Each row is one of 8 point defects in crystals that contain rhodium, with its density of states near the Fermi level and change in volume per atom as calculated with r2SCAN in the unnamed plane-wave code.

| crystal | crystal structure | defect | DOS within 0.4 eV of the Fermi level (states/eV per atom) | change in volume (%) |
|---|---|---|---|---|
| LiRh2Si2 | P4/mbm | Sb-doped, cell of 30 atoms | 0.26 | 2.9 |
| Zr2Rh | I4/mcm | Au-doped, cell of 24 atoms | 1.19 | 0.4 |
| CuRh2Se4 | spinel | Bi-doped, cell of 28 atoms | 0.36 | 1.2 |
| Al4RhRu3 | Im-3m | Cu-doped, cell of 32 atoms | 0.60 | -0.2 |
| Li2Ga4PtRh | R-3m | In-doped, +2% biaxial strain in the (0001) plane, cell of 32 atoms | 0.32 | 0.6 |
| Rh | fcc | 3.7% V | 1.20 | -0.3 |
| CrRh3 | Cu3Au type | 8.33% Pt | 1.01 | 0.6 |
| LaRhSi | P2_13 | Ge-doped, cell of 24 atoms | 0.41 | 0.5 |

Nothing in the table has a change in volume per atom above that of Sb-doped LiRh2Si2, 2.9 %, or below that of Rh with 3.7% V, -0.3 %. Broadly, crystals with a higher density of states near the Fermi level have a smaller change in volume per atom, though not every pair follows this. Take CrRh3 with 8.33% Pt and Ge-doped LaRhSi, though. The density of states near the Fermi level of CrRh3 with 8.33% Pt is higher, 1.01 states/eV per atom to 0.41 states/eV per atom, but its change in volume per atom, at 0.6 %, is larger than the 0.5 % of Ge-doped LaRhSi.